Calculated maximum zone-centre phonon frequency without LO shift, density and mean nearest-neighbour distance for crystals of space group Pmm2

The maximum zone-centre phonon frequency without LO shift, density and mean nearest-neighbour distance of 11 crystals of space group Pmm2 were calculated with PET-OMat-S, using UPET, and are collected in the table.

| crystal | max. phonon at Γ, no LO shift (cm⁻¹) | density (g/cm³) | mean nearest-neighbour distance (Å) |
|---|---|---|---|
| In2CuAu4Sn | 151.2 | 12.10 | 2.79 |
| YHf2V | 160.0 | 9.20 | 3.01 |
| ZrHfSiGe | 332.2 | 8.27 | 2.73 |
| Ni3Ag3Sn2 | 201.1 | 9.55 | 2.74 |
| HfNbPb2S6 | 446.5 | 5.69 | 2.48 |
| MnFeCoNi | 280.3 | 8.85 | 2.44 |
| TaFePb2O6 | 691.5 | 9.26 | 2.06 |
| ScTiSb2O6 | 744.3 | 5.09 | 1.99 |
| Ti2NbAl5 | 349.2 | 4.16 | 2.75 |
| Ga5BSb5As | 467.4 | 5.38 | 2.57 |
| MnNi4PdPt2 | 242.6 | 12.59 | 2.59 |

The maximum zone-centre phonon frequency without LO shift of ScTiSb2O6, 744.3 cm⁻¹, is the highest maximum zone-centre phonon frequency without LO shift in the set. At the other end lies In2CuAu4Sn, with 151.2 cm⁻¹. In most cases, the maximum zone-centre phonon frequency without LO shift is lower where the mean nearest-neighbour distance is larger. Ti2NbAl5 and MnNi4PdPt2 depart from this tendency. Ti2NbAl5 has the larger mean nearest-neighbour distance (2.75 Å against 2.59 Å), yet its maximum zone-centre phonon frequency without LO shift (349.2 cm⁻¹) is higher than that of MnNi4PdPt2 (242.6 cm⁻¹). Another exception is found in Ga5BSb5As relative to MnFeCoNi: the mean nearest-neighbour distance is larger for Ga5BSb5As (2.57 Å versus 2.44 Å), whereas the maximum zone-centre phonon frequency without LO shift is higher for Ga5BSb5As (467.4 cm⁻¹ versus 280.3 cm⁻¹). Separating the 3 crystals that contain nickel from the others gives mean maximum zone-centre phonon frequency without LO shift values of 241.3 cm⁻¹ and 417.8 cm⁻¹, respectively.

Calculations of this kind do not establish whether all of these crystals can be made, and some of them exist only on paper.